Calculated maximum zone-centre phonon frequency without LO shift and bulk modulus of crystals of space group I-4m2

Using VASP at the LDA level, the maximum zone-centre phonon frequency without LO shift and bulk modulus were computed for 8 crystals of space group I-4m2, and the table below reports them. The mean atomic mass listed here is derived from the formula, not computed by the workflow.

| crystal | max. phonon at Γ, no LO shift (cm⁻¹) | bulk modulus (GPa) | mean atomic mass (u) |
|---|---|---|---|
| GaIn2Sb3 | 204.5 | 49.0 | 110.77 |
| Hg3SeS2 | 267.2 | 63.6 | 124.14 |
| Si2Ge3Sn | 387.8 | 73.3 | 65.46 |
| Al2InP3 | 432.9 | 83.2 | 43.62 |
| Si5Sn | 478.9 | 83.9 | 43.19 |
| ScTaO4 | 688.4 | 187.6 | 48.32 |
| TaSi2C3 | 800.6 | 217.9 | 45.53 |
| LuTaSi2O8 | 1072.5 | 238.8 | 45.01 |

Among all entries, LuTaSi2O8 shows the highest bulk modulus and GaIn2Sb3 the lowest bulk modulus, with values of 238.8 GPa and 49.0 GPa respectively. The ranking by bulk modulus follows the ranking by maximum zone-centre phonon frequency without LO shift exactly, for every crystal in the table. If the crystals that contain tantalum are taken separately, their 3 values of bulk modulus average 214.8 GPa, whereas the others average 70.6 GPa.